Here are 8 point defects in crystals that contain zinc with their distance to the site's neighbours and change in volume per atom. Every value was computed with PET-OMat-S, and the runs were done in UPET.

| crystal | crystal structure | defect | mean distance to neighbours (Å) | change in volume (%) |
|---|---|---|---|---|
| ZnO | rock salt | 3.7% Y | 2.2502 | 1.93 |
| Zn5CdSe2S4 | P3m1 | Sb-doped, cell of 36 atoms | 2.6090 | 1.31 |
| Zn2SiSnO6 | R3 | In-doped, cell of 40 atoms | 2.1149 | 1.30 |
| ZnAlGaSe4 | I-4 | Cd-doped, cell of 35 atoms | 2.6631 | 1.03 |
| Zn2Sn2Sb3As | C2 | Te-doped, cell of 32 atoms | 2.8861 | 0.73 |
| Zn2InAgSe4 | Cm | Sn-doped, cell of 32 atoms | 2.6720 | 0.52 |
| Mg2Zn4Se3S3 | P3m1 | Al-doped, cell of 36 atoms | 2.3589 | 0.05 |
| Mg3Zn2CdO6 | P31m | Cu-doped, cell of 36 atoms | 1.9908 | -0.24 |

In this table, the distance to the site's neighbours and the change in volume per atom show no clear relation to each other. The largest change in volume per atom belongs to ZnO with 3.7% Y and the smallest change in volume per atom to Cu-doped Mg3Zn2CdO6, with 1.93 % and -0.24 % respectively.